**Table of crystals that contain chlorine with formation energy, effective hole mass and effective electron mass**

I computed formation energy, effective hole mass and effective electron mass for 13 crystals that contain chlorine with r2SCAN, using VASP. The results are in the table.

| crystal | formation energy (eV/atom) | hole mass (mₑ) | electron mass (mₑ) |
|---|---|---|---|
| RbClO3 (R3m) | -0.84 | 3.397 | 1.2 |
| CsRbPtCl6 (F-43m) | -1.49 | 3.141 | 0.8 |
| LiCuCl2 (R-3m) | -1.23 | 1.999 | 0.4 |
| Rb2LiLuCl6 (R-3m) | -2.39 | 1.694 | 1.1 |
| CsKICl (R3m) | -2.02 | 1.638 | 0.4 |
| Bi4Se4I3Cl (Pm) | -0.60 | 1.097 | 0.4 |
| Cs3SrPb2Cl9 (P-3m1) | -2.03 | 0.606 | 0.5 |
| Cs2CdPbBrCl5 (Pmmm) | -1.73 | 0.281 | 0.4 |
| CsPbCl3 (cubic perovskite) | -1.75 | 0.213 | 0.3 |
| Cs2Pb2Br3Cl3 (Fmmm) | -1.67 | 0.197 | 0.2 |
| Cs2Sn2IBr4Cl (P4/mmm) | -1.44 | 0.071 | 0.1 |
| CsSnBr2Cl (P4/mmm) | -1.51 | 0.071 | 0.1 |
| CsSnICl2 (P4/mmm) | -1.45 | 0.071 | 0.1 |

3 crystals contain rubidium. Their effective electron mass averages 1.0 mₑ, against 0.3 mₑ for the remaining ones. A larger effective hole mass tends to go with a larger effective electron mass, though not in every case. One exception: LiCuCl2 has a larger effective hole mass than Cs3SrPb2Cl9, 1.999 mₑ against 0.606 mₑ, but its effective electron mass is smaller, 0.4 mₑ against 0.5 mₑ.